We calculated the defect formation energy and maximum shift of a host atom of 20 point defects in crystals that contain selenium using PET-OMat-S as implemented in UPET, and the results are collected in the following table.

<table>
<tr><th>crystal</th><th>crystal structure</th><th>defect</th><th>defect formation energy (eV)</th><th>max. shift of a host atom (Å)</th></tr>
<tr><td>ZrSnSe2S2</td><td>–</td><td>S-on-Se antisite, sheet, cell of 36 atoms</td><td>-0.14</td><td>0.153</td></tr>
<tr><td>Ga2TeSe</td><td>–</td><td>Se vacancy, sheet, cell of 35 atoms</td><td>2.89</td><td>0.117</td></tr>
<tr><td>Cd7Se2S5</td><td>R3m</td><td>Cd interstitial, cell of 43 atoms</td><td>2.04</td><td>0.435</td></tr>
<tr><td>ZnSe</td><td>wurtzite</td><td>Zn vacancy, cell of 35 atoms</td><td>1.54</td><td>0.130</td></tr>
<tr><td>Mg7Te6Se</td><td>R-3m</td><td>Te vacancy (site 2 of 3), cell of 41 atoms</td><td>2.74</td><td>0.277</td></tr>
<tr><td>Pb4Te2SeS</td><td>Pmm2</td><td>S-on-Te antisite (site 1 of 2), cell of 32 atoms</td><td>-0.20</td><td>0.323</td></tr>
<tr><td>BeSe</td><td>zinc blende</td><td>H interstitial, cell of 55 atoms</td><td>2.18</td><td>0.632</td></tr>
<tr><td>Cd2SnSe3</td><td>P-3m1</td><td>Cd vacancy, cell of 23 atoms</td><td>0.99</td><td>0.243</td></tr>
<tr><td>In2TeSe</td><td>R-3m</td><td>Te vacancy, cell of 27 atoms</td><td>1.16</td><td>0.421</td></tr>
<tr><td>CuRh2Se4</td><td>spinel</td><td>Rh-on-Se antisite, cell of 28 atoms</td><td>2.90</td><td>0.096</td></tr>
<tr><td>MgSe</td><td>rock salt</td><td>Se vacancy, cell of 53 atoms</td><td>4.09</td><td>0.048</td></tr>
<tr><td>HfSiSe</td><td>Pmmn</td><td>Se interstitial, −1% biaxial strain in the (100) plane, cell of 25 atoms</td><td>5.64</td><td>2.001</td></tr>
<tr><td>MgPbTeSe</td><td>R3m</td><td>Mg interstitial, cell of 29 atoms</td><td>0.89</td><td>0.493</td></tr>
<tr><td>Cs5AgSe3</td><td>P-62m</td><td>Ag-on-Cs antisite (3-fold site), cell of 27 atoms</td><td>1.72</td><td>0.748</td></tr>
<tr><td>Hf3SnSe2S6</td><td>–</td><td>Se vacancy, sheet, cell of 35 atoms</td><td>1.12</td><td>0.484</td></tr>
<tr><td>MgZnSeS</td><td>P3m1</td><td>Mg interstitial, cell of 37 atoms</td><td>0.99</td><td>2.584</td></tr>
<tr><td>Hf3TiSe8</td><td>–</td><td>Se-on-Hf antisite, sheet, cell of 36 atoms</td><td>4.87</td><td>0.061</td></tr>
<tr><td>Li4PbSe2I2</td><td>P4/mmm</td><td>Pb-on-I antisite (4-fold site), cell of 36 atoms</td><td>2.48</td><td>0.182</td></tr>
<tr><td>Zn5CdSe2S4</td><td>P3m1</td><td>Se vacancy (next to 4 Zn), cell of 35 atoms</td><td>3.41</td><td>0.670</td></tr>
<tr><td>Sn3PbSe4</td><td>Pm-3m</td><td>Pb-on-Se antisite (next to 6 Sn), cell of 32 atoms</td><td>1.98</td><td>0.066</td></tr>
</table>

Comparing the maximum shift of a host atom with the defect formation energy, we find no clear trend in this table. The defects are neutral. Their energies refer to the exchange of atoms with the pure elements.